The work function and density of states near the Fermi level in this table belong to 11 films with (0001) faces and result from calculations with PBE in GPAW. You start from structures that were already relaxed with PBEsol.

| crystal | crystal structure | film | work function (eV) | DOS within 0.2 eV of the Fermi level (states/eV per atom) |
|---|---|---|---|---|
| Ru(0001) | hcp | 8.5 Å | 5.0 | 1.2 |
| Ti(0001) | P6/mmm | 15.8 Å | 3.7 | 1.2 |
| VSi2(0001) | P6_222 | 10.5 Å | 4.1 | 0.9 |
| NbSi2(0001) | P6_422 | 8.8 Å | 4.0 | 0.8 |
| Co(0001) | – | 8 Å, Co at the surface | 5.0 | 0.8 |
| TaSi2(0001) | P6_422 | 13.1 Å | 4.2 | 0.6 |
| TaGe2(0001) | P6_222 | 4.5 Å | 4.3 | 0.5 |
| ScZn3(0001) | P6_3/mmc | 8.6 Å | 3.9 | 0.4 |
| Mg(0001) | hcp | 20.6 Å | 3.7 | 0.4 |
| Cu(0001) | hcp | 8.2 Å | 4.4 | 0.3 |
| Zn(0001) | hcp | 21.6 Å | 4.1 | 0.2 |

The density of states near the Fermi level and the work function show no clear relation in this table.